Listed below are surface energy and work function of 10 films with (010) faces. Every value was calculated with PBE using the unnamed plane-wave code.

| crystal | crystal structure | film | surface energy (J/m²) | work function (eV) |
|---|---|---|---|---|
| Ba3Al2Si2(010) | Immm | 10.2 Å | 0.7 | 2.7 |
| HfWO4(010) | Cmmm | 14.0 Å | 0.7 | 3.5 |
| TiSi(010) | Cmmm | 16.8 Å | 1.2 | 3.6 |
| Al2NiCu(010) | Cm | 4.4 Å | 1.7 | 4.4 |
| TiVSi4(010) | Amm2 | 8.7 Å | 1.7 | 4.4 |
| TiTaAl4(010) | Amm2 | 7.9 Å | 1.8 | 4.3 |
| Nb2VSn(010) | Ama2 | 11.0 Å | 2.0 | 4.4 |
| W2MoSi4Ge2(010) | Imm2 | 4.9 Å | 2.0 | 4.7 |
| VW2N3(010) | Amm2 | 8.5 Å | 2.1 | 4.4 |
| W3MoSi8(010) | Cmmm | 3.9 Å | 2.4 | 4.5 |

As a rule, a larger work function goes with a higher surface energy in this table. Compare Al2NiCu(010) with TiTaAl4(010): Al2NiCu(010) has the larger work function, 4.4 eV against 4.3 eV, and still its surface energy (1.7 J/m²) is lower than that of TiTaAl4(010) (1.8 J/m²). W2MoSi4Ge2(010) shows the largest work function here (4.7 eV), Ba3Al2Si2(010) the smallest (2.7 eV).